**Computed elastic constant C33 and volume per atom for crystals of space group P-3m1**

Using UPET at the PET-OMat-S level, the elastic constant C33 and volume per atom were worked out for 14 crystals of space group P-3m1, as the table shows.

| crystal | C33 (GPa) | volume per atom (Å³) |
|---|---|---|
| Mn3ZnTe4 | 48.6 | 23.52 |
| Au5Pd3Sn8 | 124.7 | 22.55 |
| CoAuSn2 | 172.4 | 19.87 |
| Al2GaAs3 | 96.5 | 19.01 |
| TlIr2Ge2 | 336.0 | 18.82 |
| CrAuS2 | 118.1 | 17.44 |
| Hf4In2CN | 223.9 | 17.37 |
| SrCaMg2H8 | 54.5 | 16.69 |
| Co2NiGe6 | 170.5 | 15.18 |
| NbAl2Ru3 | 349.7 | 14.44 |
| Ga2FeF9 | 143.3 | 14.30 |
| Ta5VC4 | 422.7 | 13.03 |
| ZrTaN2 | 498.2 | 11.77 |
| HfTi2C3 | 442.7 | 11.01 |

The elastic constant C33 ranged from 48.6 GPa for Mn3ZnTe4 to 498.2 GPa for ZrTaN2. Broadly, the crystals with the larger volumes per atom were those with the lower elastic constants C33. Not every pair followed this tendency. CoAuSn2 had the larger volume per atom (19.87 Å³ against 16.69 Å³ for SrCaMg2H8), yet its elastic constant C33 was higher: 172.4 GPa against 54.5 GPa.